Maximum lasting d-shell moment, band gap and maximum instantaneous d-shell moment for crystals of space group R3

We calculated the maximum lasting d-shell moment, band gap and maximum instantaneous d-shell moment of 7 crystals of space group R3. The method was PBEsol+DMFT, and the program was w2dynamics 1.1.5 on the bands of Quantum ESPRESSO 7.5. The results are in the table. A prior relaxation with HSE06 supplied the crystal structures. The calculations assume a paramagnet at 600 K. Unlike the other columns, the mean atomic mass was not computed. It was derived from the formula.

```
crystal      max. lasting moment of a d shell (μB)  mean atomic mass (u)  band gap (eV)  max. instantaneous moment of a d shell (μB)
NaFeSb2O6                                      4.7                    42           3.31                                          4.7
NaFeBi2O6                                      4.7                    59           1.54                                          4.7
NaFeAs2O6                                      4.7                    32           3.07                                          4.7
Li2TaNbSe6                                     0.0                    76           0.90                                          1.7
Mg2HfTiO6                                      0.0                    37           5.07                                          1.2
TiZn2SnO6                                      0.0                    39           4.00                                          1.2
Rh3IrSb4Se4                                    0.0                   109           0.83                                          1.2
```

Mg2HfTiO6 had the largest band gap in the table, 5.07 eV. Rh3IrSb4Se4 had the smallest, 0.83 eV. Band gap and mean atomic mass tended to move in opposite directions. A larger band gap usually came with a lower mean atomic mass. TiZn2SnO6 went against this. Its band gap was larger than that of NaFeAs2O6 (4.00 eV against 3.07 eV). Yet its mean atomic mass was higher: 39 u against 32 u. Consider NaFeAs2O6 3.07 eV, NaFeSb2O6 3.31 eV, NaFeBi2O6 1.54 eV. Only one element changed, moving down a group. The band gap rose at some steps and fell at others.